# Calculated minimum direct gaps of crystals that contain oxygen

I've put the minimum direct gaps of 14 crystals that contain oxygen into the table below. The figures come from PBEsol calculations run in VASP 6.6.1. These calculations start from structures relaxed earlier with PBE. Unlike the other values, the mean atomic mass does not depend on the calculations, only on the formula.

```
crystal      structure  minimum direct gap (eV)  mean atomic mass (u)
Ba4Ti5PbO15     P4/mmm                      1.9                    49
SiGeO4            Cmmm                      2.6                    27
SiGeN2O             Cc                      3.6                    29
ZrSiO4            P2/c                      3.8                    31
SnPbO3             R32                      1.4                    75
ZnWO4             P2/c                      2.7                    52
Mg2As2O7          C2/m                      3.1                    28
KYHf2O6          Fm-3m                      2.5                    58
LaNbO4           P-4m2                      2.1                    49
MgGa2O4         spinel                      3.0                    33
Zn3Sb2O8          C2/c                      1.3                    44
LiSiNO          Pca2_1                      5.3                    16
Li2TaPO6           R-3                      3.8                    32
Mg6ZnO7           R-3m                      3.2                    23
```

The minimum direct gap ranges from 1.3 eV for Zn3Sb2O8 up to 5.3 eV for LiSiNO. If you compare two crystals, the one with the larger minimum direct gap usually has the lower mean atomic mass. The trend breaks down for KYHf2O6 and Zn3Sb2O8. Although KYHf2O6 has the larger minimum direct gap of the two (2.5 eV and 1.3 eV), its mean atomic mass is higher than that of Zn3Sb2O8 (58 u and 44 u). There's a further case with Li2TaPO6 and SiGeO4. Of the two, Li2TaPO6 has the larger minimum direct gap, 3.8 eV compared with 2.6 eV, but its mean atomic mass of 32 u is higher than the 27 u of SiGeO4.